What follows are calculated band gaps for 10 crystals that contain gallium. I did the calculations in ABINIT 10.8.3 at the PBE+D3(BJ) level. The structures themselves come from an earlier relaxation with PBEsol. The column with the mean atomic mass is taken from the formula, not from the calculations.

| crystal | band gap (eV) | mean atomic mass (u) |
|---|---|---|
| Al2GaN3 (P3m1) | 3.0 | 27.6 |
| Al9Ga2InN12 (P31m) | 2.8 | 27.7 |
| Ga3AlN4 (P3m1) | 2.4 | 36.5 |
| AlGaIn2O6 (R3) | 2.3 | 42.2 |
| GaInP2 (R3m) | 0.7 | 61.6 |
| AlGa3In2N6 (P3m1) | 0.6 | 45.8 |
| AlGa3In2Sb6 (P3m1) | 0.0 | 99.7 |
| Ga3InSb4 (P-43m) | 0.0 | 101.4 |
| GaInSb2 (P3m1) | 0.0 | 107.0 |
| GaIn3Sb4 (P-43m) | 0.0 | 112.7 |

For the 4 crystals that contain antimony I get a mean band gap of 0.0 eV, against 2.0 eV for all the others. There is a loose tendency for crystals with a larger band gap to have a lower mean atomic mass. GaInP2 and AlGa3In2N6 don't fit the trend. Although GaInP2 has the larger band gap (0.7 eV versus 0.6 eV), its mean atomic mass is higher: 61.6 u against 45.8 u.